Table of films that contain copper with their computed density of states near the Fermi level and net spin moment per atom

Each row is one of 10 films that contain copper, and the columns give the density of states near the Fermi level and net spin moment per atom. The numbers are calculated, using PBEsol as implemented in VASP 6.6.1.

| crystal | crystal structure | film | DOS within 0.2 eV of the Fermi level (states/eV per atom) | net moment per atom (μB) |
|---|---|---|---|---|
| CoCu3(11-20) | R-3m | 5.0 Å | 0.73 | 0.4 |
| CoCu3Ag(100) | – | 7 Å, Ag at the surface | 0.85 | 0.3 |
| NiCu(100) | C2/m | 13.6 Å | 1.06 | 0.2 |
| Ni2Cu2Ru(001) | C2/m | 12.2 Å | 1.18 | 0.3 |
| CoCu2Ag(11-20) | P-6m2 | 5.2 Å | 0.77 | 0.4 |
| Mg4CuO5(10-10) | – | 14 Å, Cu at the surface | 0.16 | 0.1 |
| CoCuAg2(110) | P4mm | 7.7 Å | 0.77 | 0.4 |
| CoCu(100) | C2/m | 4.0 Å | 0.94 | 0.8 |
| CoCu4(100) | – | 7 Å, Cu at the surface | 0.87 | 0.3 |
| AlCoCuW(110) | P4mm | 7.9 Å | 0.84 | 0.2 |

If you scan the density of states near the Fermi level column, the top value belongs to Ni2Cu2Ru(001) with 1.18 states/eV per atom and the bottom value to Mg4CuO5(10-10) with 0.16 states/eV per atom. The density of states near the Fermi level and the net spin moment per atom seem unrelated for these crystals, at least in any way the table makes clear.